Table of density and volume per atom for crystals of the WC type

We calculate the density and volume per atom of 6 crystals of the WC type with rev-vdW-DF2 in VASP, and the table below gives the results. The formula alone gives the mean atomic mass, so this column is not a calculated result.

\begin{tabular}{lrrr}
\hline
crystal & density (g/cm³) & volume per atom (Å³) & mean atomic mass (u) \\
\hline
MoAs & 8.75 & 16.221 & 85.44 \\
MoP & 7.30 & 14.444 & 63.46 \\
NiMo & 9.69 & 13.254 & 77.32 \\
TaN & 14.95 & 10.825 & 97.48 \\
MoN & 9.07 & 10.069 & 54.98 \\
CrN & 6.85 & 8.000 & 33.00 \\
\hline
\end{tabular}

- The mean atomic mass tends to rise with the density: where the density is higher, the mean atomic mass is mostly higher too.
- NiMo and MoAs go against this tendency: NiMo has the higher density (9.69 g/cm³ against 8.75 g/cm³), yet its mean atomic mass is lower, 77.32 u against 85.44 u.
- The volume per atom of MoAs is 16.221 Å³, while that of NiMo is 13.254 Å³. This difference outweighs the heavier atoms of MoAs and makes it the less dense crystal.
- Down one group, the density follows no single direction: MoN 9.07 g/cm³, MoP 7.30 g/cm³, MoAs 8.75 g/cm³.